Films with (100) faces: work function and density of states near the Fermi level

Here I have collected work function and density of states near the Fermi level for 19 films with (100) faces. All values were calculated with r2SCAN+rVV10, using VASP 6.6.1. Before these calculations, all structures were relaxed with r2SCAN.

```
crystal        crystal structure    film  work function (eV)  DOS within 0.2 eV of the Fermi level (states/eV per atom)
RuB2(100)                   Pmmn   7.1 Å                 4.9                                                       0.29
NiCu5(100)                  C2/m   8.2 Å                 4.9                                                       0.43
NiAs2(100)                  Pnnm  11.8 Å                 4.9                                                       0.30
NbNi3(100)                  Pmmn   8.4 Å                 4.9                                                       0.72
PdPtSiGe(100)             Pmn2_1   7.2 Å                 4.8                                                       0.37
CrP2(100)                   C2/m   7.1 Å                 4.8                                                       0.48
TlAuSe2(100)               I-4m2   9.2 Å                 4.8                                                       0.37
TiCoSiGe(100)             Pmn2_1   7.6 Å                 4.6                                                       0.68
ZnAl4Ni(100)                I422  15.1 Å                 4.4                                                       0.34
LaOs2Si2(100)             I4/mmm   8.4 Å                 4.3                                                       0.82
LaPd2Sb2(100)             P4/nmm   9.3 Å                 4.3                                                       0.52
HfVSi(100)                P4/nmm   9.1 Å                 4.2                                                       0.79
ThSb2(100)                P4/nmm   6.5 Å                 4.2                                                       0.79
Hf2Al3(100)                 Fdd2   9.5 Å                 4.0                                                       0.64
Hf3Si2(100)               P4/mbm  14.0 Å                 4.0                                                       0.72
TiAl(100)                 P4/nmm   8.4 Å                 3.9                                                       0.92
MgSc2Ga2(100)             P4/mbm  10.8 Å                 3.6                                                       0.82
Ti2Mo3(100)                 C2/m  12.7 Å                 3.6                                                       1.05
Ti5VN6(100)                 C2/m  18.8 Å                 2.9                                                       0.45
```

The density of states near the Fermi level is highest for Ti2Mo3(100), with 1.05 states/eV per atom, and lowest for RuB2(100), with 0.29 states/eV per atom. On the whole, the work function falls as the density of states near the Fermi level rises: where the density of states near the Fermi level is higher, the work function is mostly smaller. Compare LaOs2Si2(100) and Ti5VN6(100): density of states near the Fermi level 0.82 states/eV per atom and 0.45 states/eV per atom, work function 4.3 eV and 2.9 eV. Here the crystal with the higher density of states near the Fermi level has the larger work function, against the trend. The 4 crystals that contain titanium have a mean density of states near the Fermi level of 0.78 states/eV per atom, the others one of 0.56 states/eV per atom.